The band gaps listed here for 14 crystals that contain oxygen are calculated values (PBEsol, VASP 6.6.1). Unlike the other columns, the mean atomic mass is fixed by the formula alone.

```
crystal                    band gap (eV)  mean atomic mass (u)
Al2O3 (P-3m1)                        2.4                  20.4
HfO2 (R-3m)                          3.8                  70.2
Al2O5 (C2/m)                         0.3                  19.1
AlO2 (Cmcm)                          0.0                  19.7
BaZrO3 (cubic perovskite)            3.1                  55.3
InMoSbO6 (P2_12_12)                  2.4                  47.6
SiO2 (P3_121)                        5.7                  20.0
Ta4O (P1)                            0.0                 148.0
NiO (NiAs type)                      0.0                  37.3
SrO (I4/mmm)                         3.0                  51.8
MnO2 (R-3m)                          1.9                  29.0
Ti3O (P-31c)                         0.0                  39.9
SnO (P6_3mc)                         1.3                  67.4
Sr8Zr7HfO24 (P-1)                    4.3                  47.5
```

No consistent trend links mean atomic mass and band gap in these data.